## Calculated surface energy and mean nearest-neighbour distance of films that contain sulfur

We calculated the surface energy and mean nearest-neighbour distance of 13 films that contain sulfur. The method was MACE-MPA-0. The calculations ran in MACE.

```
crystal        crystal structure    film  surface energy (J/m²)  mean nearest-neighbour distance (Å)
TlBiS2(11-20)               R-3m   6.2 Å                  0.456                                 2.88
PbS(110)               rock salt  10.4 Å                  0.369                                 2.88
CsGaS2(001)                 C2/c  11.0 Å                  0.366                                 2.57
Lu2S3(0001)                 R-3c   6.0 Å                  0.936                                 2.52
CdS(10-10)              wurtzite   3.6 Å                  0.229                                 2.49
HfSnS4(010)                   Pc   6.3 Å                  0.265                                 2.47
MgNb2S4(100)                Pnnm   5.7 Å                  1.132                                 2.43
NaCrS2(11-20)              P-3m1   7.0 Å                  0.669                                 2.42
TiS(10-10)             NiAs type   8.3 Å                  0.950                                 2.41
CuInS2(110)                I-42d   3.9 Å                  0.341                                 2.31
ZnS(110)             zinc blende   5.7 Å                  0.479                                 2.31
CoS2(001)                   Pa-3  10.8 Å                  0.434                                 2.18
Na2SO4(010)                 Fddd   9.8 Å                  0.458                                 1.74
```

Compare the mean nearest-neighbour distance with the surface energy. No clear pattern appears. Lu2S3(0001) and CdS(10-10) have nearly the same mean nearest-neighbour distance: 2.52 Å and 2.49 Å. Their surface energies differ clearly: 0.936 J/m² and 0.229 J/m².